Below are the effective hole mass, band gap, density and mean nearest-neighbour distance of 9 crystals that contain indium, obtained from LDA calculations in the unnamed code.

| crystal | hole mass (mₑ) | band gap (eV) | density (g/cm³) | mean nearest-neighbour distance (Å) |
|---|---|---|---|---|
| Lu3GaInN5 (R3m) | 0.63 | 1.0 | 10.879 | 2.270 |
| AlInCdO4 (R3m) | 2.44 | 1.1 | 6.372 | 1.974 |
| InBN2 (P3m1) | 0.31 | 0.4 | 6.305 | 1.728 |
| NbInO4 (Cmmm) | 1.83 | 2.1 | 6.265 | 1.988 |
| ScInO3 (R-3) | 1.78 | 3.4 | 5.860 | 2.053 |
| InAlN2 (P-3m1) | 0.94 | 1.3 | 5.773 | 1.998 |
| ScAlGaInO6 (R3) | 1.63 | 3.3 | 5.702 | 1.945 |
| Sc6GaInN8 (Immm) | 0.34 | 0.5 | 5.414 | 2.187 |
| Ga3InSbP3 (R3m) | 0.34 | 0.3 | 4.924 | 2.415 |

Ordered by effective hole mass, the crystals fall roughly into the same order of band gap. One departure from this trend concerns AlInCdO4 and ScAlGaInO6. Although the effective hole mass of AlInCdO4 is larger (2.44 mₑ versus 1.63 mₑ), its band gap is smaller (1.1 eV versus 3.3 eV).